This table covers 7 crystals of space group Pn-3m. For each one it gives the elastic constant C12, mean nearest-neighbour distance and elastic constant C11. We calculated these with r2SCAN, using VASP 6.6.1.

```
crystal  C12 (GPa)  mean nearest-neighbour distance (Å)  C11 (GPa)
Ag2Se         42.0                               2.4442       41.2
Au2S          77.7                               2.2846       81.8
Cu2Se         58.0                               2.2429       55.4
In2O          49.3                               2.1795       87.2
Cu2S          71.0                               2.1263       74.6
Ag2O          83.5                               2.0585       84.3
Au2O         111.8                               2.0492      120.0
```

The largest mean nearest-neighbour distance belongs to Ag2Se, with 2.4442 Å. The smallest mean nearest-neighbour distance belongs to Au2O, with 2.0492 Å. Crystals with a larger mean nearest-neighbour distance mostly have a lower elastic constant C12. This is a trend, not a strict rule. Au2S does not fit the trend when compared with In2O. It has the larger mean nearest-neighbour distance of the two (2.2846 Å and 2.1795 Å). However, its elastic constant C12 is higher (77.7 GPa and 49.3 GPa). Ag2O and Au2O have almost the same mean nearest-neighbour distance, 2.0585 Å and 2.0492 Å. But their elastic constant C12 is clearly different: 83.5 GPa for Ag2O and 111.8 GPa for Au2O.